Worked example: formation energy and minimum direct gap of crystals of three elements

The table below lists the formation energy and minimum direct gap of 17 crystals of three elements, all calculated with r2SCAN in the unnamed code.

```
crystal,structure,formation energy (eV/atom),minimum direct gap (eV)
Sc3AlO6,R3,-3.66,5.03
YScO3,R32,-3.81,4.99
TiSiO4,P2,-3.07,4.08
MgCdS2,I-42d,-1.25,2.71
BaTiO3,cubic perovskite,-3.40,2.28
Y3In2N5,R-3m,-1.16,2.08
WMoO6,Amm2,-2.18,1.93
Mg2SnS3,P-3m1,-1.21,1.90
KSbO2,R-3m,-1.22,1.72
Cs2Sn2O3,R-3m,-1.56,1.30
NaSbTe2,R-3m,-0.54,1.27
GaIn3P4,Pmm2,-0.40,1.18
AlGa5As6,R3,-0.48,1.09
BaSnS3,P6_3/mmc,-1.26,0.93
TaCu3S4,I-42m,-0.68,0.91
Nb2Pd3Se8,Pbam,-0.73,0.78
In3As2P,P3m1,-0.38,0.33
```

No crystal in the table exceeds In3As2P in formation energy (−0.38 eV/atom), and none falls below YScO3 (−3.81 eV/atom). Compare the formation energy with the minimum direct gap: where the first is higher, the second is usually smaller. Compare Y3In2N5 with Cs2Sn2O3. Although Y3In2N5 has the higher formation energy of the two (−1.16 eV/atom against −1.56 eV/atom), its minimum direct gap of 2.08 eV is larger than the 1.30 eV of Cs2Sn2O3. Another case that goes against the trend involves GaIn3P4 and Nb2Pd3Se8. Although the formation energy of GaIn3P4 (−0.40 eV/atom) is higher than that of Nb2Pd3Se8 (−0.73 eV/atom), the minimum direct gap of GaIn3P4 (1.18 eV) is larger than that of Nb2Pd3Se8 (0.78 eV). Among the crystals that contain oxygen, 7 in number, the formation energy averages −2.70 eV/atom. The other crystals average −0.81 eV/atom.